**Maximum atomic spin moment, distance to the site's neighbours and gap between filled and empty levels for point defects in crystals that contain zinc**

This table gives the maximum atomic spin moment, distance to the site's neighbours and gap between filled and empty levels of 11 point defects in crystals that contain zinc. Every value was computed with r2SCAN using the unnamed code.

| crystal | crystal structure | defect | max. spin moment of an atom (μB) | mean distance to neighbours (Å) | gap between filled and empty levels (eV) |
|---|---|---|---|---|---|
| Zn3HgS4 | P-4m2 | Sb-doped, +1.2% biaxial strain in the (001) plane, cell of 32 atoms | 0.23 | 2.7275 | 0.0 |
| ZnTe | zinc blende | Mn-doped, cell of 32 atoms | 4.48 | 2.7143 | 1.7 |
| ZnSe | wurtzite | Mn-doped, cell of 36 atoms | 4.41 | 2.5190 | 1.8 |
| Zn4SeS3 | P-43m | Ga-doped, cell of 32 atoms | 0.20 | 2.4862 | 0.0 |
| MgZn2Cd2S5 | R3m | P-doped, cell of 40 atoms | 0.30 | 2.4598 | 0.0 |
| Cu2ZnSnSe4 | I-4 | 12.5% Cr | 2.93 | 2.4142 | 0.1 |
| ZnS | wurtzite | Pt-doped, cell of 36 atoms | 0.90 | 2.3900 | 0.5 |
| InGaZnO4 | R3m | Na-doped, cell of 49 atoms | 0.18 | 2.3633 | 0.0 |
| ZnSiN2 | Pna2_1 | Sb-doped, cell of 32 atoms | 0.20 | 2.0536 | 0.3 |
| MgZnO2 | P3m1 | N-doped, cell of 36 atoms | 0.52 | 2.0161 | 0.9 |
| ZnCd3O4 | P-43m | Cu-doped, cell of 32 atoms | 0.64 | 1.9651 | 0.0 |

Across the table, maximum atomic spin moment mostly increases along with gap between filled and empty levels, so a larger gap between filled and empty levels tends to mean a larger maximum atomic spin moment. Sb-doped ZnSiN2 and Cu-doped ZnCd3O4 run against this tendency: Sb-doped ZnSiN2 has the larger gap between filled and empty levels of the two (0.3 eV against 0.0 eV), yet its maximum atomic spin moment is smaller (0.20 μB against 0.64 μB). The comparison of N-doped MgZnO2 with Cu2ZnSnSe4 with 12.5% Cr runs against the tendency too: gap between filled and empty levels is 0.9 eV for N-doped MgZnO2 and 0.1 eV for Cu2ZnSnSe4 with 12.5% Cr, so N-doped MgZnO2 has the larger gap between filled and empty levels, but maximum atomic spin moment is 0.52 μB for N-doped MgZnO2 and 2.93 μB for Cu2ZnSnSe4 with 12.5% Cr, which makes it smaller for N-doped MgZnO2.